Maximum atomic spin moment, volume per atom and density of crystals that contain rhodium

We calculate the maximum atomic spin moment, volume per atom and density of 11 crystals that contain rhodium with r2SCAN in VASP 6.6.1 and collect the values in the table below. The mean atomic mass does not come from the calculations. It follows from the formula.

| crystal | structure | max. spin moment of an atom (μB) | mean atomic mass (u) | volume per atom (Å³) | density (g/cm³) |
|---|---|---|---|---|---|
| Ca2PtRhO6 | C2/m | 0.58 | 47.4 | 11.329 | 6.950 |
| MnRh | CsCl type | 3.72 | 78.9 | 13.835 | 9.473 |
| Al4CoPtRh2 | P4/mmm | 0.94 | 71.0 | 13.110 | 8.989 |
| MnNiRhPb | F-43m | 4.03 | 105.9 | 15.511 | 11.341 |
| Co2RhW | P4/mmm | 0.75 | 101.2 | 12.404 | 13.541 |
| CuRh2O4 | spinel | 0.36 | 47.6 | 11.038 | 7.164 |
| MnRhAs | P-62m | 3.96 | 77.6 | 15.060 | 8.555 |
| NiRh2O4 | spinel | 1.48 | 46.9 | 10.914 | 7.140 |
| GdRh3B | Pm-3m | 6.84 | 95.4 | 14.797 | 10.701 |
| CrRh3 | Cu3Au type | 2.94 | 90.2 | 13.612 | 11.001 |
| MnNiRhSi | F-43m | 3.80 | 61.2 | 12.439 | 8.164 |

The table shows a tendency for the maximum atomic spin moment to increase with the volume per atom. Ca2PtRhO6 and NiRh2O4 go against this tendency: Ca2PtRhO6 has the larger volume per atom (11.329 Å³ against 10.914 Å³), yet its maximum atomic spin moment is smaller (0.58 μB against 1.48 μB).

Co2RhW and MnNiRhSi match closely in volume per atom, 12.404 Å³ against 12.439 Å³, but not in maximum atomic spin moment, 0.75 μB against 3.80 μB. Of all entries, GdRh3B reaches the largest maximum atomic spin moment (6.84 μB), while CuRh2O4 stays at the smallest (0.36 μB). The 3 crystals that contain oxygen have a mean maximum atomic spin moment of 0.81 μB, the others one of 3.37 μB.